Mean nearest-neighbour distance and surface energy in a set of films with (11-20) faces that contain nitrogen

This table collects calculated mean nearest-neighbour distance and surface energy for 8 films with (11-20) faces that contain nitrogen, obtained with SevenNet-l3i5 in SevenNet.

| crystal | crystal structure | film | mean nearest-neighbour distance (Å) | surface energy (J/m²) |
|---|---|---|---|---|
| Y2ScInN4(11-20) | R-3m | 6.7 Å | 2.1635 | 1.7 |
| AlB3N4(11-20) | P3m1 | 5.4 Å | 1.4726 | −0.3 |
| MoN(11-20) | WC type | 4.3 Å | 2.0791 | 1.7 |
| ZnGeN2(11-20) | P3m1 | 7.9 Å | 1.8725 | 1.1 |
| AlBN2(11-20) | P3m1 | 7.2 Å | 1.6039 | 0.8 |
| HfWN2(11-20) | P-6m2 | 5.9 Å | 2.0565 | 1.5 |
| TiMoN2(11-20) | P-6m2 | 7.1 Å | 2.0680 | 2.0 |
| VN(11-20) | WC type | 5.4 Å | 1.9475 | 2.8 |

Among these crystals, the mean nearest-neighbour distance is largest for Y2ScInN4(11-20) (2.1635 Å) and smallest for AlB3N4(11-20) (1.4726 Å). As a tendency, the mean nearest-neighbour distance increases with the surface energy, so crystals with a higher surface energy mostly show a larger mean nearest-neighbour distance. An exception is VN(11-20), whose surface energy of 2.8 J/m² is higher than that of Y2ScInN4(11-20) (1.7 J/m²), while its mean nearest-neighbour distance, 1.9475 Å, is smaller than that of Y2ScInN4(11-20), 2.1635 Å.